Calculated volume per atom and density for crystals of space group Cmmm

For 7 crystals of space group Cmmm, volume per atom and density as calculated with PBE using VASP. Mean atomic mass comes from the formula alone.

| crystal | volume per atom (Å³) | mean atomic mass (u) | density (g/cm³) |
|---|---|---|---|
| MoSi2 | 19.31 | 50.7 | 4.4 |
| InHgSe | 34.75 | 131.5 | 6.3 |
| Si2N | 11.36 | 23.4 | 3.4 |
| TlPdN | 18.82 | 108.3 | 9.6 |
| B2Te | 17.29 | 49.7 | 4.8 |
| Ti3Ta5 | 18.04 | 131.0 | 12.1 |
| Be4CN | 7.37 | 10.3 | 2.3 |

Where volume per atom is larger, mean atomic mass is mostly higher as well. An exception is MoSi2: its volume per atom is larger than that of Ti3Ta5 (19.31 Å³ against 18.04 Å³), yet its mean atomic mass is lower (50.7 u against 131.0 u). InHgSe has the largest volume per atom (34.75 Å³), and Be4CN has the smallest volume per atom (7.37 Å³). The 3 crystals that contain nitrogen have a mean volume per atom of 12.52 Å³, the others 22.35 Å³.